The table lists the bulk modulus, shear modulus and volume per atom of 11 crystals of three elements, calculated with PET-MAD-S 1.6 in UPET 0.3.1.

<table>
<tr><th>crystal</th><th>structure</th><th>bulk modulus (GPa)</th><th>shear modulus (GPa)</th><th>volume per atom (Å³)</th></tr>
<tr><td>Ga3Sb2As</td><td>Imm2</td><td>53</td><td>33</td><td>26.745</td></tr>
<tr><td>Si6SnC</td><td>R3m</td><td>96</td><td>56</td><td>18.717</td></tr>
<tr><td>CuAg2Sn</td><td>Pmm2</td><td>91</td><td>23</td><td>17.291</td></tr>
<tr><td>Tl2BC2</td><td>I4/mmm</td><td>62</td><td>27</td><td>15.416</td></tr>
<tr><td>AlMo6Ge</td><td>Pm-3</td><td>188</td><td>125</td><td>15.129</td></tr>
<tr><td>CdSiAs2</td><td>R3m</td><td>58</td><td>23</td><td>24.962</td></tr>
<tr><td>Li2ClF</td><td>P4/mmm</td><td>43</td><td>29</td><td>12.875</td></tr>
<tr><td>MgZn4Te5</td><td>I-4m2</td><td>44</td><td>21</td><td>29.476</td></tr>
<tr><td>Hf5TiSi4</td><td>P4/m</td><td>128</td><td>94</td><td>17.515</td></tr>
<tr><td>Ga3InN4</td><td>Pm-3m</td><td>235</td><td>134</td><td>10.274</td></tr>
<tr><td>ZnCd4Te5</td><td>R3m</td><td>39</td><td>13</td><td>33.821</td></tr>
</table>

The volume per atom mostly falls as the shear modulus rises, being smaller in crystals whose shear modulus is higher. Against this, Ga3Sb2As has a higher shear modulus than CuAg2Sn (33 GPa against 23 GPa) but a larger volume per atom (26.745 Å³ against 17.291 Å³). Likewise, the shear modulus of Si6SnC is higher than that of Tl2BC2 (56 GPa against 27 GPa), while its volume per atom is larger (18.717 Å³ against 15.416 Å³).